Calculated volume per atom, minimum optical phonon frequency and maximum zone-centre phonon frequency without LO shift for crystals that contain lead

This page collects the volume per atom, minimum optical phonon frequency and maximum zone-centre phonon frequency without LO shift of 10 crystals that contain lead, as calculated with MACE-MPA-0 in MACE 0.3.16. No calculation is needed for the mean atomic mass, which is fixed by the chemical formula.

\begin{tabular}{lrrrrr}
\hline
crystal & structure & volume per atom (Å³) & mean atomic mass (u) & min. optical phonon at Γ (cm⁻¹) & max. phonon at Γ, no LO shift (cm⁻¹) \\
\hline
SiGe2Pb3 & P3m1 & 31.3 & 132.49 & 25.4 & 251.6 \\
Y2InPb5 & I4/mmm & 28.5 & 166.08 & 25.3 & 117.0 \\
BaPb3O4 & I4mm & 23.6 & 102.87 & 51.7 & 449.9 \\
GePb4C3 & Amm2 & 21.8 & 117.18 & 48.5 & 406.4 \\
GaSnPbH & P3m1 & 21.8 & 99.16 & -45.1 & 1264.8 \\
WPbO5 & Amm2 & 15.7 & 67.29 & -97.2 & 841.3 \\
VPb2BiO6 & P4/mmm & 14.8 & 77.03 & -147.9 & 679.3 \\
ZrHf2Pb3O9 & P4/mmm & 14.5 & 80.92 & -114.8 & 751.3 \\
Ca2HfPbO6 & P4/mmm & 14.5 & 56.18 & -167.1 & 768.5 \\
HfNbSnPbO6 & F-43m & 14.0 & 69.33 & -131.6 & 713.9 \\
\hline
\end{tabular}

The volume per atom ranges from 14.0 Å³ for HfNbSnPbO6 up to 31.3 Å³ for SiGe2Pb3. The mean atomic mass and the volume per atom go roughly together in this table, in that a higher mean atomic mass usually comes with a larger volume per atom. This does not hold for ZrHf2Pb3O9 and WPbO5. The mean atomic mass of ZrHf2Pb3O9 is higher (80.92 u against 67.29 u), but its volume per atom of 14.5 Å³ is smaller than the 15.7 Å³ of WPbO5. Taking only the 6 crystals that contain oxygen, the mean volume per atom is 16.2 Å³. For the others it is 25.9 Å³. Negative values in the phonon table stand for imaginary frequencies, which means the structure is not stable in this form.